**Volumes per atom computed for crystals of three elements**

For 10 crystals of three elements, volumes per atom were calculated with CHGNet 0.3.0 using the chgnet package and are tabulated below. The mean atomic mass is not calculated but follows from the formula.

\begin{tabular}{lrrr}
\hline
crystal & structure & volume per atom (Å³) & mean atomic mass (u) \\
\hline
Zn2CdO3 & Cm & 13.8 & 49 \\
TaRuO4 & Cmmm & 11.6 & 58 \\
Sc3BN4 & R-3m & 9.8 & 25 \\
Mg2CdS3 & Cc & 24.2 & 43 \\
In2SbAs & R3m & 32.7 & 107 \\
Zr11VO24 & Pmm2 & 11.6 & 40 \\
Mn2AlAs & P2\_1 & 13.1 & 53 \\
HfSnSe4 & Cmmm & 27.9 & 102 \\
SiCO4 & P2 & 10.0 & 17 \\
YZnIn & Imma & 22.4 & 90 \\
\hline
\end{tabular}

- The volume per atom ranges from 9.8 Å³ for Sc3BN4 to 32.7 Å³ for In2SbAs.
- Volume per atom and mean atomic mass tend to rise together.
- The trend does not hold for Mg2CdS3 and TaRuO4. Mg2CdS3 has the larger volume per atom, 24.2 Å³ against 11.6 Å³, but its mean atomic mass is lower, 43 u against 58 u.
- Mean volume per atom: 11.8 Å³ for the 4 crystals that contain oxygen, 21.7 Å³ for the rest.